## Exercise: comparing maximum atomic spin moment and volume per atom across crystals of space group Amm2

Here are 20 crystals of space group Amm2 together with their maximum atomic spin moment and volume per atom. These values are calculated, not measured: the method is PBE, and the program is VASP 6.6.1.

```
crystal      max. spin moment of an atom (μB)  volume per atom (Å³)
La16Al9Fe4                               2.30                 26.55
Cd3CoSeS3                                2.35                 24.83
La2Ga4FeNi                               2.02                 20.33
Mn3Au3Sn2                                3.72                 18.39
Ta4Cr3Pt5                                1.48                 15.67
MnCu7As4                                 3.10                 14.61
MnRe11Si4                                2.26                 14.13
TaNbV2Ni2                                0.00                 14.05
TaVFe                                    1.16                 13.99
Mn3Fe2RuAs3                              3.25                 13.65
Ti4V3Mn5                                 0.00                 13.45
MnFeCoPt                                 3.53                 13.32
NbMnCo                                   1.70                 13.00
Cu2SeSO8                                 0.64                 12.22
MnRe11C4                                 0.01                 12.21
Fe2Co2NiPt                               2.79                 12.16
V2AsPO8                                  1.85                 11.57
Fe3O5                                    3.46                 10.96
Ti2Nb3C2N3                               0.13                 10.85
FePdB2                                   1.53                  9.31
```

If we sort the crystals by maximum atomic spin moment, the volume per atom values come out in no recognisable order. Splitting the table helps here. The 3 crystals that contain niobium average 0.61 μB in maximum atomic spin moment, while the rest average 2.09 μB. La16Al9Fe4 and MnRe11Si4 are close in maximum atomic spin moment (2.30 μB and 2.26 μB) and still differ clearly in volume per atom (26.55 Å³ and 14.13 Å³). Whether every crystal here can actually be made is not something these calculations show. Some of them are known only on paper.